The table lists the volume per atom, Debye temperature, bulk modulus and density of 16 crystals of three elements, calculated with vdW-DF3-opt2 in Quantum ESPRESSO 7.5.

```
crystal      structure  volume per atom (Å³)  elastic Debye temperature (K)  bulk modulus (GPa)  density (g/cm³)
GaAgTe2          P-4m2                 30.93                            165                45.1             5.81
HgCdSe2          P-4m2                 29.47                            151                47.6             6.63
La3MgO           Pm-3m                 26.35                            269                59.7             5.76
Ca3SnSe4         Pm-3m                 25.90                            301                53.1             4.45
GaAgSe2          P-4m2                 25.00                            194                55.2             5.57
Y3MgO            Pm-3m                 22.11                            385                72.8             4.61
GaInS3        P6_3/mmc                 21.36                            291                75.0             4.36
InNiSb    half-Heusler                 20.28                            249                86.8             8.06
Zn2BeS3           Imm2                 17.61                            429                81.4             3.71
TiPtGe    half-Heusler                 17.51                            315               159.8             9.98
PtIrSi    half-Heusler                 15.05                            328               245.1            15.28
InNi2Cu         P4/mmm                 12.96                            376               156.3             9.48
Zr2CN           P4/mmm                 12.43                            719               246.2             6.96
Zn3CdO4          Pm-3m                 10.91                            431               164.4             7.09
ScAlO3             R3c                  9.88                            776               186.3             4.03
ZnCuO2          P4/mmm                  9.59                            441               187.8             6.96
```

ScAlO3 has the highest Debye temperature in the table (776 K), and HgCdSe2 has the lowest Debye temperature (151 K). Debye temperature and volume per atom mostly move in opposite directions in this set. Ca3SnSe4 and InNiSb do not follow this: Ca3SnSe4 has the higher Debye temperature (301 K against 249 K), but its volume per atom is larger (25.90 Å³ against 20.28 Å³). Averaged over the 3 crystals that contain selenium, the Debye temperature is 215 K, against 398 K for the rest.